### The band gap, ionisation energy and mean nearest-neighbour distance of films with (100) faces

For a first look at films with (100) faces, the table shows the band gap, ionisation energy and mean nearest-neighbour distance of 13 of them, as calculated with PBEsol in VASP.

```json
[
  {"crystal": "Bi2O3(100)", "crystal structure": "P2_1/c", "film": "10.8 Å", "band gap (eV)": 2.3, "ionisation energy (eV)": 4.5, "mean nearest-neighbour distance (Å)": 2.1657},
  {"crystal": "BaZrS3(100)", "crystal structure": "Pnma", "film": "3.5 Å", "band gap (eV)": 0.7, "ionisation energy (eV)": 4.8, "mean nearest-neighbour distance (Å)": 2.5656},
  {"crystal": "Al5As4P(100)", "crystal structure": "I-4", "film": "13.4 Å", "band gap (eV)": 0.3, "ionisation energy (eV)": 4.8, "mean nearest-neighbour distance (Å)": 2.4196},
  {"crystal": "AlGaInAs3(100)", "crystal structure": "–", "film": "8 Å, As at the surface", "band gap (eV)": 0.9, "ionisation energy (eV)": 5.0, "mean nearest-neighbour distance (Å)": 2.4768},
  {"crystal": "Ga3In2As4P(100)", "crystal structure": "I-4m2", "film": "4.1 Å", "band gap (eV)": 1.2, "ionisation energy (eV)": 5.1, "mean nearest-neighbour distance (Å)": 2.4302},
  {"crystal": "Ga5As4P(100)", "crystal structure": "Imm2", "film": "4.0 Å", "band gap (eV)": 1.6, "ionisation energy (eV)": 5.3, "mean nearest-neighbour distance (Å)": 2.3594},
  {"crystal": "Al5As3P2(100)", "crystal structure": "I-4m2", "film": "5.9 Å", "band gap (eV)": 0.2, "ionisation energy (eV)": 5.4, "mean nearest-neighbour distance (Å)": 2.3922},
  {"crystal": "Al4GaP5(100)", "crystal structure": "I-4", "film": "17.3 Å", "band gap (eV)": 0.9, "ionisation energy (eV)": 5.6, "mean nearest-neighbour distance (Å)": 2.3346},
  {"crystal": "B3P2N(100)", "crystal structure": "Imm2", "film": "9.0 Å", "band gap (eV)": 1.0, "ionisation energy (eV)": 5.7, "mean nearest-neighbour distance (Å)": 1.6627},
  {"crystal": "Sr2HfTiO6(100)", "crystal structure": "I4/m", "film": "8.4 Å", "band gap (eV)": 3.0, "ionisation energy (eV)": 6.1, "mean nearest-neighbour distance (Å)": 2.0375},
  {"crystal": "MgSiO3(100)", "crystal structure": "–", "film": "10 Å, Si at the surface", "band gap (eV)": 3.2, "ionisation energy (eV)": 6.5, "mean nearest-neighbour distance (Å)": 1.7736},
  {"crystal": "HfTiO4(100)", "crystal structure": "I-4m2", "film": "7.8 Å", "band gap (eV)": 3.0, "ionisation energy (eV)": 6.9, "mean nearest-neighbour distance (Å)": 1.8980},
  {"crystal": "ZrHfO4(100)", "crystal structure": "Cmmm", "film": "13.7 Å", "band gap (eV)": 3.6, "ionisation energy (eV)": 7.4, "mean nearest-neighbour distance (Å)": 2.0118}
]
```

- The band gap runs from 0.2 eV for Al5As3P2(100) up to 3.6 eV for ZrHfO4(100).
- Crystals with a larger band gap mostly have a smaller mean nearest-neighbour distance.
- The trend is not followed by Sr2HfTiO6(100) and B3P2N(100). The band gap of Sr2HfTiO6(100) is larger (3.0 eV, against 1.0 eV for B3P2N(100)), while the mean nearest-neighbour distance of Sr2HfTiO6(100), at 2.0375 Å, is larger than the 1.6627 Å of B3P2N(100).
- AlGaInAs3(100) and Al5As3P2(100) are another exception: AlGaInAs3(100) has the larger band gap (0.9 eV against 0.2 eV), yet its mean nearest-neighbour distance is larger than that of Al5As3P2(100) (2.4768 Å against 2.3922 Å).
- The crystals that contain oxygen, 5 in all, have a mean band gap of 3.0 eV, while the other crystals have a mean of 0.8 eV.